Here we collect 7 films with (010) faces. For each, the minimum direct gap, surface energy and ionisation energy were calculated with PBEsol, using Quantum ESPRESSO 7.5.

| crystal | crystal structure | film | minimum direct gap (eV) | surface energy (J/m²) | ionisation energy (eV) |
|---|---|---|---|---|---|
| TiO2(010) | Pnma | 7.5 Å | 3.36 | 0.44 | 7.75 |
| GeSnO4(010) | P2_1/c | 7.4 Å | 1.16 | 1.49 | 7.45 |
| PbF2(010) | Pnma | 7.7 Å | 4.35 | 0.28 | 6.64 |
| ZnCd3Se3S(010) | Cm | 6.2 Å | 1.88 | 0.32 | 5.87 |
| Al2In3As2P3(010) | Cm | 8.2 Å | 1.38 | 0.69 | 5.28 |
| AlGaAsP(010) | Pmc2_1 | 13.6 Å | 1.17 | 0.62 | 5.16 |
| LaCO(010) | C2/m | 7.9 Å | 2.86 | 0.86 | 4.54 |

There is a general tendency for the minimum direct gap to be smaller in crystals whose surface energy is higher. An exception appears with LaCO(010) and AlGaAsP(010). The minimum direct gap of LaCO(010) is larger (2.86 eV, against 1.17 eV for AlGaAsP(010)), even though LaCO(010) has the higher surface energy (0.86 J/m², against 0.62 J/m²). The minimum direct gap ranges from 1.16 eV for GeSnO4(010) up to 4.35 eV for PbF2(010).